For 6 point defects in crystals that contain chlorine, the maximum gap near the Fermi level and maximum atomic spin moment were calculated with PBE+D3(BJ), using CP2K 2026.2, and the results are collected in the table. The geometries come from a prior relaxation with PBE, a method other than the one used for the properties.

| crystal | crystal structure | defect | max. gap near the Fermi level (eV) | max. spin moment of an atom (μB) |
|---|---|---|---|---|
| RbCl | R-3m | Se-doped, +1% biaxial strain in the (111) plane, cell of 32 atoms | 3.5 | 0.9 |
| Na2HCl | C2/m | S-doped, +0.5% biaxial strain in the (10-10) plane, cell of 36 atoms | 3.5 | 0.9 |
| BaClF | P4/nmm | H interstitial, cell of 25 atoms | 2.0 | 0.8 |
| BaCl2 | fluorite | Ba vacancy, cell of 23 atoms | 5.3 | 0.2 |
| K5Br2Cl3 | C2/m | Br vacancy, cell of 29 atoms | 3.7 | 0.2 |
| CsClO4 | F-43m | Cs vacancy, cell of 23 atoms | 5.4 | 0.1 |

The largest maximum gap near the Fermi level in this set belongs to the Cs vacancy in CsClO4 (5.4 eV) and the smallest to the H interstitial in BaClF (2.0 eV). In most pairs of crystals, the one with the larger maximum atomic spin moment has the smaller maximum gap near the Fermi level. Se-doped RbCl and the H interstitial in BaClF go against this tendency: Se-doped RbCl has the larger maximum atomic spin moment (0.9 μB against 0.8 μB), yet its maximum gap near the Fermi level is larger, 3.5 eV against 2.0 eV.